This table holds calculated change in volume per atom and maximum atomic spin moment for 12 point defects in crystals that contain copper. I ran the calculations in the unnamed code at the HSE06 level.

\begin{tabular}{lrrrr}
\hline
crystal & crystal structure & defect & change in volume (\%) & max. spin moment of an atom (μB) \\
\hline
Cu2ZnSnSe4 & I-4 & Mo-doped, cell of 32 atoms & -1.104 & 1.513 \\
Cu2ZnSnS4 & I-42m & Fe-doped, cell of 32 atoms & 0.111 & 3.525 \\
Cu2SiS3 & Cc & 12.5\% V & 0.493 & 1.216 \\
Ba2CuO2F & R-3m & Mg-doped, cell of 42 atoms & 0.583 & 0.045 \\
CuPN2 & I-42d & Pd-doped, cell of 64 atoms & 0.762 & 0.676 \\
CuInS2 & I-42d & Cr-doped, cell of 40 atoms & 0.799 & 4.037 \\
CuAu & P4/mmm & Mn-doped, cell of 32 atoms & 0.969 & 4.504 \\
Cu3Sn & P6\_3/mmc & 8.33\% Mn & 2.238 & 4.254 \\
Cu & fcc & 6.25\% V & 2.256 & 2.422 \\
CuBSe2 & I-42d & I-doped, cell of 32 atoms & 2.359 & 0.226 \\
ZnCu2SiS4 & Pmn2\_1 & In-doped, cell of 32 atoms & 2.652 & 0.261 \\
CdCu2SiS4 & Pmn2\_1 & Sb-doped, cell of 32 atoms & 3.318 & 0.183 \\
\hline
\end{tabular}

No crystal here has a change in volume per atom above that of Sb-doped CdCu2SiS4 (3.318 %) or below that of Mo-doped Cu2ZnSnSe4 (−1.104 %). Knowing the maximum atomic spin moment of a crystal in this table tells little about its change in volume per atom. Averaged over the 3 crystals that contain tin, the change in volume per atom is 0.415 %. For the rest it is 1.577 %.